This table collects WC results for the density, mean nearest-neighbour distance and formation energy of 15 crystals that contain ruthenium. I performed the calculations with GPAW 26.7.0. The mean atomic mass in the table is not a result of the calculations but follows directly from each formula.

| crystal | structure | density (g/cm³) | mean nearest-neighbour distance (Å) | mean atomic mass (u) | formation energy (eV/atom) |
|---|---|---|---|---|---|
| HfInIrRu | F-43m | 14.792 | 2.7757 | 147 | −0.595 |
| HfAlIrRu | F-43m | 13.646 | 2.7013 | 125 | −0.920 |
| TiRu2W | P4/mmm | 12.507 | 2.6293 | 108 | −0.264 |
| TiTaRu2 | P4/mmm | 12.031 | 2.6655 | 108 | −0.525 |
| RuPbAsP | P3m1 | 7.473 | 2.4202 | 104 | 0.104 |
| LaRu2Ge2 | I4/mmm | 8.749 | 2.6090 | 97 | −0.687 |
| Al3AuRu2 | P4/mmm | 9.439 | 2.5793 | 80 | −0.632 |
| CoRu | CsCl type | 10.936 | 2.5082 | 80 | 0.348 |
| NiRu | CsCl type | 11.025 | 2.5002 | 80 | 0.277 |
| Co2RuMo | P4/mmm | 10.753 | 2.5745 | 79 | −0.027 |
| FeRu | CsCl type | 10.398 | 2.5343 | 78 | 0.204 |
| MnRu | CsCl type | 9.988 | 2.5635 | 78 | 0.110 |
| AlCu2Ru | Heusler | 8.361 | 2.5436 | 64 | −0.022 |
| Al2Ru | I4/mmm | 6.223 | 2.5903 | 52 | −0.653 |
| Al8CoCuRu2 | P4/mmm | 4.635 | 2.4663 | 45 | −0.393 |

In general, the formation energy is lower where the mean nearest-neighbour distance is larger, although the trend is not strict. An exception: MnRu has a larger mean nearest-neighbour distance than Al8CoCuRu2 (2.5635 Å against 2.4663 Å), yet its formation energy of 0.110 eV/atom is higher than the −0.393 eV/atom of Al8CoCuRu2. The formation energy ranges from −0.920 eV/atom for HfAlIrRu to 0.348 eV/atom for CoRu.